# Calculated elastic constant C13, elastic constant C44, Debye temperature and elastic constant C11 of crystals that contain tellurium

For 17 crystals that contain tellurium, the elastic constant C13, elastic constant C44, Debye temperature and elastic constant C11 were calculated in MACE 0.3.16 with MACE-MPA-0. The results are tabulated here.

| crystal | structure | C13 (GPa) | C44 (GPa) | elastic Debye temperature (K) | C11 (GPa) |
|---|---|---|---|---|---|
| Zr6TiTe2 | P-62m | 88 | 56.4 | 284.58 | 153 |
| MnGe3TeSe3 | P4/mmm | 22 | 22.0 | 279.79 | 140 |
| Al3CuP2Te2 | P-4m2 | 54 | 34.7 | 306.23 | 109 |
| CaTeO4 | P6_222 | 29 | 7.3 | 283.34 | 92 |
| NbTe4 | P4/mcc | 19 | 23.2 | 208.50 | 92 |
| Mg6TeSe4S | P3m1 | 32 | 15.4 | 253.29 | 69 |
| GeSb2Te2Se2 | R-3m | 38 | 10.4 | 149.93 | 64 |
| CdSiTeC | P3m1 | 33 | 11.1 | 184.46 | 62 |
| SrMgTe2 | R-3m | 25 | 23.5 | 215.18 | 62 |
| Mg2HgTe2Se | I-4m2 | 30 | 19.2 | 177.85 | 60 |
| CdHgTeSe | I-4m2 | 31 | 19.5 | 148.57 | 59 |
| Hg6TeSe3S2 | P3m1 | 27 | 11.4 | 143.18 | 58 |
| AuSbTe2 | R3m | 13 | 11.4 | 133.11 | 56 |
| MgHgTe2 | P6_3mc | 21 | 10.8 | 156.60 | 56 |
| LaYTe3 | P3m1 | 33 | 21.8 | 136.71 | 55 |
| Zn2GaAgTe4 | I-42m | 34 | 23.9 | 186.52 | 54 |
| Cd2TeSe | P3m1 | 23 | 10.5 | 159.41 | 54 |

A higher elastic constant C11 mostly goes with a higher Debye temperature in this table. CdHgTeSe runs against this: its elastic constant C11 is higher than that of Zn2GaAgTe4 (59 GPa against 54 GPa), yet its Debye temperature is lower (148.57 K against 186.52 K).